**Table of mean nearest-neighbour distance, surface energy and density of states near the Fermi level for films with (10-11) faces**

Each row gives the mean nearest-neighbour distance, surface energy and density of states near the Fermi level of one of 12 films with (10-11) faces, as calculated with PBEsol in the unnamed plane-wave code.

\begin{tabular}{lrrrrr}
\hline
crystal & crystal structure & film & mean nearest-neighbour distance (Å) & surface energy (J/m²) & DOS within 0.2 eV of the Fermi level (states/eV per atom) \\
\hline
Ag(10-11) & P6\_3/mmc & 6.6 Å & 2.81 & 1.10 & 0.3 \\
AgAu4(10-11) & R-3m & 9.9 Å & 2.81 & 1.18 & 0.3 \\
ZrO(10-11) & P-62m & 7.8 Å & 2.11 & 1.73 & 0.4 \\
VCo6Ge6(10-11) & P6/mmm & 11.2 Å & 2.37 & 1.80 & 0.8 \\
Zr3O2(10-11) & R-3c & 13.8 Å & 2.19 & 1.87 & 0.5 \\
MgB2(10-11) & P6/mmm & 12.7 Å & 1.95 & 1.99 & 0.3 \\
Ti(10-11) & P6/mmm & 6.8 Å & 2.63 & 2.22 & 1.8 \\
Pt4Os(10-11) & R-3m & 9.5 Å & 2.63 & 2.38 & 1.3 \\
CoRh(10-11) & R-3m & 6.7 Å & 2.46 & 2.54 & 1.5 \\
Pt3Ru2(10-11) & R-3m & 7.0 Å & 2.58 & 2.62 & 1.2 \\
Ta6Nb(10-11) & R-3 & 8.2 Å & 2.71 & 2.88 & 1.3 \\
IrRu(10-11) & P-3m1 & 9.1 Å & 2.57 & 3.72 & 1.3 \\
\hline
\end{tabular}

On the whole, sorting by density of states near the Fermi level also sorts by surface energy, with some departures. Compare Ti(10-11) with Pt3Ru2(10-11): density of states near the Fermi level 1.8 states/eV per atom against 1.2 states/eV per atom, surface energy 2.22 J/m² against 2.62 J/m². The density of states near the Fermi level of Ti(10-11) is higher, yet its surface energy is lower. Likewise, ZrO(10-11) and MgB2(10-11) do not follow the trend. Of the two, ZrO(10-11) has the higher density of states near the Fermi level (0.4 states/eV per atom against 0.3 states/eV per atom), while its surface energy, 1.73 J/m², is lower than the 1.99 J/m² of MgB2(10-11). Of all entries, IrRu(10-11) has the highest surface energy, at 3.72 J/m², and Ag(10-11) the lowest, at 1.10 J/m².